Here we present formation energy, effective electron mass and minimum direct gap for 10 crystals of space group P-3m1, all calculated with PBEsol in VASP 6.6.1.

```
crystal	formation energy (eV/atom)	electron mass (mₑ)	minimum direct gap (eV)
Cs2NaF3	-2.60	0.42	5.6
Sr3ZrHf2O9	-3.44	0.48	3.8
KNaSeO4	-1.42	0.53	3.6
Na2InCl3	-1.46	0.79	2.8
HfSn2O6	-2.24	0.26	2.3
LiGaS2	-0.93	0.38	2.0
CaBe2As2	-0.63	0.39	1.3
Li2AlRhO4	-1.84	0.88	1.2
Rb2PtC2	-0.02	0.27	1.0
LaIn2N3	-0.36	0.13	0.9
```

Crystals with a higher formation energy tend to have a smaller minimum direct gap. An exception appears for KNaSeO4 and HfSn2O6, where KNaSeO4 has the higher formation energy (-1.42 eV/atom against -2.24 eV/atom) but a larger minimum direct gap (3.6 eV against 2.3 eV). LiGaS2 and Li2AlRhO4 do not follow the tendency either, since LiGaS2 has the higher formation energy (-0.93 eV/atom vs. -1.84 eV/atom) while its minimum direct gap is larger than that of Li2AlRhO4 (2.0 eV vs. 1.2 eV). Among these crystals, Rb2PtC2 has the highest formation energy (-0.02 eV/atom) and Sr3ZrHf2O9 the lowest (-3.44 eV/atom).